This data set lists the substitution energy and maximum atomic spin moment of 10 point defects in crystals that contain iron, all calculated with LDA in VASP.

```
crystal,crystal structure,defect,substitution energy (eV),max. spin moment of an atom (μB)
FeCoO4,–,"Cu-doped, sheet, cell of 36 atoms",2.97,1.9
Fe,bcc,"Mo-doped, cell of 32 atoms",0.16,2.2
CrAl2Fe,P4/mmm,"W-doped, cell of 32 atoms",0.30,2.2
Fe7Co,Im-3m,"Cu-doped, cell of 32 atoms",0.58,2.2
MnFeNiPt,P4mm,"Cr-doped, cell of 32 atoms",-0.06,2.8
FeNiPt2,P4/mmm,"Pd-doped, cell of 32 atoms",0.24,2.9
FeH2SO5,C2/c,"F-doped, cell of 36 atoms",1.20,3.4
FeCoC2O6,R-3,"Cr-doped, cell of 40 atoms",-1.61,3.6
GeFe2O4,spinel,"Ga-doped, cell of 28 atoms",-0.84,3.6
Fe2SiO4,spinel,"Al-doped, cell of 28 atoms",-0.31,3.6
```

A higher substitution energy mostly goes together with a smaller maximum atomic spin moment in this set, with some exceptions. One departure from this trend is F-doped FeH2SO5: its substitution energy of 1.20 eV is higher than that of Mo-doped Fe (0.16 eV), yet its maximum atomic spin moment, 3.4 μB, is larger than the 2.2 μB of Mo-doped Fe. The substitution energy ranges from -1.61 eV for Cr-doped FeCoC2O6 up to 2.97 eV for Cu-doped FeCoO4. The defects considered here are neutral, with energies given for atoms exchanged with the pure elements.